For this exercise we computed the density of states near the Fermi level, substitution energy and change in volume per atom of 8 point defects in crystals that contain antimony with r2SCAN, using VASP, and collected the results in the following table.

```json
[
  {"crystal": "MgNi2Sb", "crystal structure": "Heusler", "defect": "Pb-doped, cell of 32 atoms", "DOS within 0.4 eV of the Fermi level (states/eV per atom)": 0.440, "substitution energy (eV)": 0.812, "change in volume (%)": 0.76},
  {"crystal": "Ga2SbP", "crystal structure": "P3m1", "defect": "Mg-doped, cell of 36 atoms", "DOS within 0.4 eV of the Fermi level (states/eV per atom)": 0.102, "substitution energy (eV)": -0.739, "change in volume (%)": 0.47},
  {"crystal": "Nb6BiSb", "crystal structure": "Pm-3", "defect": "In-doped, cell of 32 atoms", "DOS within 0.4 eV of the Fermi level (states/eV per atom)": 0.826, "substitution energy (eV)": 1.262, "change in volume (%)": 0.31},
  {"crystal": "Hf2GaSb3", "crystal structure": "P-4m2", "defect": "Ge-doped, cell of 24 atoms", "DOS within 0.4 eV of the Fermi level (states/eV per atom)": 0.339, "substitution energy (eV)": 0.068, "change in volume (%)": 0.09},
  {"crystal": "PtSb2", "crystal structure": "Pa-3", "defect": "Cu-doped, cell of 24 atoms", "DOS within 0.4 eV of the Fermi level (states/eV per atom)": 0.230, "substitution energy (eV)": 2.192, "change in volume (%)": -0.03},
  {"crystal": "In2SbAs", "crystal structure": "R3m", "defect": "Sn-doped, cell of 28 atoms", "DOS within 0.4 eV of the Fermi level (states/eV per atom)": 0.167, "substitution energy (eV)": 0.996, "change in volume (%)": -0.05},
  {"crystal": "Bi2SbSe3", "crystal structure": "P-3m1", "defect": "Ge-doped, cell of 24 atoms", "DOS within 0.4 eV of the Fermi level (states/eV per atom)": 0.517, "substitution energy (eV)": 0.038, "change in volume (%)": -1.02},
  {"crystal": "Cu3SbSe4", "crystal structure": "I-42m", "defect": "As-doped, cell of 32 atoms", "DOS within 0.4 eV of the Fermi level (states/eV per atom)": 0.343, "substitution energy (eV)": 0.356, "change in volume (%)": -1.35}
]
```

For this set of crystals, the density of states near the Fermi level neither rises nor falls in any recognisable way with the substitution energy. The density of states near the Fermi level ranges from 0.102 states/eV per atom for Mg-doped Ga2SbP up to 0.826 states/eV per atom for In-doped Nb6BiSb. We treat every defect as neutral and compute its energy for atoms exchanged with the pure elements.